### Crystals of space group P-4m2 and their lattice parameter a and band gap

Here you find calculated lattice parameter a and band gap for 10 crystals of space group P-4m2. The method is AM05, and the program is Quantum ESPRESSO.

| crystal | a (Å) | band gap (eV) |
|---|---|---|
| HfSiC2 | 3.29 | 0.00 |
| In4As3P | 4.28 | 0.00 |
| Al4As3P | 3.98 | 1.31 |
| GaAlSb2 | 4.35 | 0.43 |
| GaInP2 | 3.99 | 0.90 |
| Ga4As3P | 3.97 | 0.74 |
| GaInSb2 | 4.47 | 0.00 |
| MoSiC2 | 3.12 | 0.00 |
| Li2MnCoP2 | 3.65 | 0.00 |
| TiSiC2 | 3.18 | 0.36 |

Lattice parameter a and band gap seem unrelated in this set of crystals. Neither follows the other in a clear way.

Expect the AM05 band gaps to be somewhat smaller than measured values.